Listed here are 9 crystals of space group P6_3/mmc together with their minimum direct gap, density and volume per atom. The values come from r2SCAN calculations run in GPAW 26.7.0. Mean atomic masses are derived from the formulas and are not outputs of the calculations.

| crystal | minimum direct gap (eV) | mean atomic mass (u) | density (g/cm³) | volume per atom (Å³) |
|---|---|---|---|---|
| WN2 | 1.824 | 70.6 | 12.4 | 9.5 |
| LuAlO3 | 4.562 | 50.0 | 7.3 | 11.4 |
| BaTiO3 | 2.089 | 46.6 | 5.2 | 14.8 |
| GaCuO2 | 2.078 | 41.3 | 6.2 | 11.1 |
| MgBrF | 4.634 | 41.1 | 2.9 | 23.2 |
| MgS2 | 1.377 | 29.5 | 2.4 | 20.5 |
| ScAl3C3 | 1.751 | 23.1 | 3.3 | 11.6 |
| NaLiS | 3.834 | 20.7 | 1.9 | 17.7 |
| SiO2 | 6.088 | 20.0 | 1.9 | 17.2 |

Crystals with a larger volume per atom tend to have a lower density. For MgBrF and SiO2, the relation is reversed. The volume per atom of MgBrF is larger (23.2 Å³ against 17.2 Å³), but its density is higher (2.9 g/cm³ against 1.9 g/cm³). Although MgBrF has more volume per atom than SiO2, it is denser. Its mean atomic mass, 41.1 u compared with 20.0 u, more than makes up for the extra room, since density is mass divided by volume per atom. The volume per atom ranges from 9.5 Å³ for WN2 to 23.2 Å³ for MgBrF.